## The transverse speeds of sound of crystals that contain gold

Calculations with PET-OMAD-S in UPET 0.3.1 yield the transverse speeds of sound for 19 crystals that contain gold. These values make up the table. The mean atomic mass in the table comes from the chemical formula, not from the calculations.

```
crystal         structure  mean atomic mass (u)  transverse speed of sound (km/s)
AuPt              WC type                 196.0                             1.515
InAg4Au2Sn           P3m1                 132.4                             1.126
Sc3AuRh2            P-3m1                  89.6                             2.001
InAg3Au3Sn          P-6m2                 143.5                             1.239
MgScAu2           Heusler                 115.8                             1.895
Ag3AuSn4             P2/m                 124.4                             1.381
ScAuGe       half-Heusler                 104.9                             2.107
CsAu4Se3           P4/mmm                 144.7                             1.003
Al3GaAu2            Pn-3m                  90.8                             1.859
Y3Cu2Au             P-3m1                  98.5                             2.048
KAuTe            P6_3/mmc                 121.2                             1.536
InAg2Au              P3m1                 131.9                             1.441
CuAu3Sn2Sb2            P2                 141.9                             1.464
In4Au                Ccce                 131.2                             0.884
AuPd2Te6            P-31m                 130.6                             1.830
InAgAu2              P3m1                 154.2                             1.287
CuAgAu4Sn6             R3                 139.3                             1.474
NiAu2O4            I4_1/a                  73.8                             2.246
MgAlAu2          P6_3/mmc                 111.3                             2.038
```

- On the whole, the crystals with the higher mean atomic mass are those with the lower transverse speed of sound.
- The tendency does not hold for AuPt and In4Au. Although the mean atomic mass is higher for AuPt, at 196.0 u compared with 131.2 u, its transverse speed of sound of 1.515 km/s is higher than the 0.884 km/s of In4Au.
- Of all crystals in the table, NiAu2O4 has the highest transverse speed of sound, at 2.246 km/s. The lowest transverse speed of sound belongs to In4Au, at 0.884 km/s.